The data cover 10 crystals that contain ruthenium. Their formation energy and shear modulus were computed in MACE at the MACE-MPA-0 level.

```
crystal	structure	formation energy (eV/atom)	shear modulus (GPa)
IrRuSe4	P2_1/c	-0.40	102.05
ThRu2	cubic Laves	-0.32	12.66
Co3RuSi3Ge	R3	-0.51	110.93
CoNiRu	C2/m	0.12	105.99
Mn3In2Ru3C2	P-4m2	0.01	77.78
NiRuBi2	P-3m1	0.13	36.14
Pt3RuSi2Ge2	Pm	-0.57	65.77
CoPt2RuSi8	P4mm	-0.40	15.28
Ni7Ru	Fm-3m	0.08	97.14
Co3RuSi8	Pm-3m	-0.43	33.55
```

The formation energy varies without a clear pattern when the crystals are compared by shear modulus. A mean formation energy of 0.11 eV/atom holds for the 3 crystals that contain nickel. The remaining crystals give a mean of -0.37 eV/atom. The largest value of the formation energy is 0.13 eV/atom, for NiRuBi2. The smallest is -0.57 eV/atom, for Pt3RuSi2Ge2.